### Crystals that contain phosphorus: volume per atom, longitudinal speed of sound and shear modulus

For 8 crystals that contain phosphorus I calculated the volume per atom, longitudinal speed of sound and shear modulus with PET-OMat-S, using UPET, and collected the results in the table below.

```
crystal       structure  volume per atom (Å³)  longitudinal speed of sound (km/s)  shear modulus (GPa)
Ba4Zn2Bi2AsP         Cm                 34.70                                2.97                15.15
Sn3P4            P6_3/m                 30.00                                3.80                13.84
Al2In4As3P3          Cm                 25.84                                4.76                31.81
Ga3In3SbAsP4         Pm                 25.54                                4.62                32.62
Al5GaAs3P3         Pmm2                 22.17                                6.30                42.70
AlIn5P2N4            Cm                 17.96                                5.23                43.43
TaNb4P5            C2/m                 16.59                                5.66                49.39
IrP3               Im-3                 16.45                                6.62               108.80
```

In this set, Ba4Zn2Bi2AsP has the largest volume per atom, 34.70 Å³, and IrP3 the smallest, 16.45 Å³. As a rough rule, crystals with a larger volume per atom here tend to have a lower shear modulus, though not in every case. For Ba4Zn2Bi2AsP and Sn3P4, the volume per atom is 34.70 Å³ and 30.00 Å³, and the shear modulus is 15.15 GPa and 13.84 GPa. Here the crystal with the larger volume per atom has the higher shear modulus, against the tendency. Splitting the table helps here: 4 crystals contain arsenic, with a mean volume per atom of 27.06 Å³, while the others average 20.25 Å³. The volume per atom hardly separates TaNb4P5 (16.59 Å³) from IrP3 (16.45 Å³), but the shear modulus does: 49.39 GPa for the first and 108.80 GPa for the second.